## Ionisation energy and electron affinity across films with (11-20) faces

These are calculated values, not measured ones: ionisation energy and electron affinity for 11 films with (11-20) faces, computed with PBE using GPAW with local orbitals. All geometries come from an earlier relaxation with PBEsol.

\begin{tabular}{lrrrr}
\hline
crystal & crystal structure & film & ionisation energy (eV) & electron affinity (eV) \\
\hline
LiTaO3(11-20) & R3c & 5.1 Å & 6.26 & 2.46 \\
ZrSiC2(11-20) & P6\_3mc & 6.6 Å & 3.46 & 2.80 \\
LiAgCl2(11-20) & R-3m & 5.6 Å & 5.12 & 2.98 \\
Si(11-20) & P6\_3/mmc & 15.3 Å, H-capped & 4.45 & 3.44 \\
GaAlN2(11-20) & P3m1 & 9.4 Å & 5.83 & 3.46 \\
Cd2AsI(11-20) & R3m & 9.0 Å & 5.09 & 3.87 \\
HgS(11-20) & wurtzite & 4.2 Å & 5.56 & 3.91 \\
Al2CS(11-20) & R3m & 6.8 Å & 4.06 & 3.92 \\
Cd2TeSe(11-20) & P3m1 & 8.9 Å & 5.56 & 3.93 \\
Si2GeC(11-20) & P3m1 & 6.8 Å & 4.37 & 4.26 \\
CdPbTe2(11-20) & R-3m & 6.6 Å & 4.47 & 4.40 \\
\hline
\end{tabular}

CdPbTe2(11-20) has the largest electron affinity in the table at 4.40 eV, and LiTaO3(11-20) the smallest electron affinity at 2.46 eV. The ionisation energy does not follow the electron affinity in any clear way across these crystals.

For the 3 crystals that contain cadmium, the mean electron affinity comes to 4.07 eV, compared with 3.40 eV for all other entries. A close match in electron affinity does not mean a close ionisation energy. Al2CS(11-20) and Cd2TeSe(11-20) have 3.92 eV and 3.93 eV, but 4.06 eV and 5.56 eV.